For 10 crystals that contain zinc, the formation energy, mean nearest-neighbour distance and density were calculated with AM05 in SIESTA 5.4.2. The values are given below.

\begin{tabular}{lrrr}
\hline
crystal & formation energy (eV/atom) & mean nearest-neighbour distance (Å) & density (g/cm³) \\
\hline
ZnCd3Au4 (R-3m) & -0.108 & 2.87 & 14.2 \\
Zn2HgO3 (Cm) & -1.002 & 2.01 & 7.8 \\
ZnPbTe2 (R-3m) & -0.219 & 2.97 & 7.7 \\
ZnSnO3 (R-3) & -1.479 & 2.05 & 6.7 \\
CaZn5Te6 (P-31m) & -0.306 & 2.87 & 6.3 \\
La6ZnInC2 (P4/mmm) & -0.152 & 2.79 & 6.3 \\
ZnCd3S4 (Cmmm) & -0.596 & 2.55 & 5.8 \\
Mg2ZnTe3 (P-3m1) & -0.564 & 2.90 & 5.5 \\
MgZn2O3 (C222\_1) & -1.834 & 1.98 & 4.7 \\
K2ZnO2 (Immm) & -1.207 & 2.27 & 3.3 \\
\hline
\end{tabular}

Mean nearest-neighbour distance: maximum for ZnPbTe2 (2.97 Å), minimum for MgZn2O3 (1.98 Å). As a rule, the mean nearest-neighbour distance rises with the formation energy in this table. An exception is La6ZnInC2: its formation energy is higher than that of Mg2ZnTe3 (-0.152 eV/atom against -0.564 eV/atom), yet its mean nearest-neighbour distance is smaller (2.79 Å against 2.90 Å).